Change in volume per atom, distance to the site's neighbours and density of states near the Fermi level for point defects in crystals that contain hydrogen

The table below lists the change in volume per atom, distance to the site's neighbours and density of states near the Fermi level of 7 point defects in crystals that contain hydrogen, all calculated with PBEsol in Quantum ESPRESSO.

| crystal | crystal structure | defect | change in volume (%) | mean distance to neighbours (Å) | DOS within 0.4 eV of the Fermi level (states/eV per atom) |
|---|---|---|---|---|---|
| ZrCoH3 | Cmcm | 25% Ni | 0.335 | 1.73 | 0.417 |
| Li4RhH4 | I4/m | F-doped, cell of 36 atoms | 2.570 | 1.80 | 0.138 |
| ZnGeH6 | R-3 | Li-doped, cell of 32 atoms | -16.609 | 2.01 | 0.115 |
| TiH2 | I4/mmm | 25% O | 11.493 | 2.15 | 0.374 |
| CaNiGeH | P4/nmm | 25% Ga | -0.110 | 2.35 | 0.378 |
| Hf2HC | R-3m | P-doped, cell of 28 atoms | 3.429 | 2.43 | 0.437 |
| La2H5 | I4_1/amd | 10% F | 0.369 | 2.62 | 0.174 |

The largest distance to the site's neighbours in the table is that of La2H5 with 10% F, at 2.62 Å. At the other end stands ZrCoH3 with 25% Ni, with 1.73 Å. If we sort the crystals by distance to the site's neighbours, the change in volume per atom goes up and down without a clear pattern.